The table below gives the maximum atomic spin moment and gap between filled and empty levels of 10 point defects in crystals that contain oxygen. All values come from vdW-DF-cx calculations carried out in SIESTA. A relaxation with PBEsol precedes these calculations and fixes the crystal structures.

```
crystal     crystal structure                                             defect  max. spin moment of an atom (μB)  gap between filled and empty levels (eV)
MgCO3                    R-3c                          H-doped, cell of 30 atoms                             0.485                                      0.65
Al2O3                    R-3c                         As-doped, cell of 40 atoms                             0.555                                      0.57
Mg2HfSiO6                  R3                         Sb-doped, cell of 40 atoms                             0.280                                      0.17
BiFeO3                    R3c                         As-doped, cell of 30 atoms                             3.605                                      0.10
LuTaO4                   C2/c                          W-doped, cell of 24 atoms                             0.693                                      0.09
WO3                    P2_1/c                                            4.17% N                             0.648                                      0.06
YScTa2O8                   P2  Sc-on-Ta antisite (site 2 of 2), cell of 24 atoms                             0.449                                      0.00
Y2Mn2O7                 Fd-3m                       Mn vacancy, cell of 43 atoms                             2.611                                      0.00
RbSn2P3O12                R-3                         In-doped, cell of 36 atoms                             0.066                                      0.00
CsNbWO6                  Imma                       Cs vacancy, cell of 35 atoms                             0.142                                      0.00
```

The data reveal no systematic link between the gap between filled and empty levels and the maximum atomic spin moment.